For 11 crystals of space group Amm2, the table gives the transverse speed of sound, density and shear modulus, all calculated in MACE at the MACE-MPA-0+D3(BJ) level.

| crystal | transverse speed of sound (km/s) | density (g/cm³) | shear modulus (GPa) |
|---|---|---|---|
| HfTiAl4O10 | 4.354 | 4.807 | 91.1 |
| TaSbO5 | 3.514 | 6.455 | 79.7 |
| KScSn2O6 | 3.544 | 5.111 | 64.2 |
| Sr2ZrSnO6 | 3.346 | 5.677 | 63.6 |
| Sr2ZrTiO6 | 3.454 | 5.129 | 60.2 |
| KScZr2O6 | 3.431 | 4.160 | 49.0 |
| Ga4AsP3 | 3.042 | 4.444 | 41.1 |
| GaIn3As2P2 | 2.261 | 5.037 | 25.8 |
| Mg2ZnCdO4 | 2.377 | 4.419 | 25.0 |
| GaIn3As3P | 2.110 | 5.237 | 23.3 |
| K2PtI3Br | 1.280 | 4.467 | 7.3 |

On the whole, a higher transverse speed of sound goes along with a higher shear modulus in this table. KScSn2O6 doesn't follow this tendency: its transverse speed of sound is higher than that of TaSbO5 (3.544 km/s against 3.514 km/s), yet its shear modulus is lower (64.2 GPa against 79.7 GPa). For the 7 crystals that contain oxygen, the mean shear modulus comes to 61.8 GPa. The remaining crystals average 24.4 GPa. Calculations like these don't show whether all of these crystals can actually be made, and some of them exist only on paper.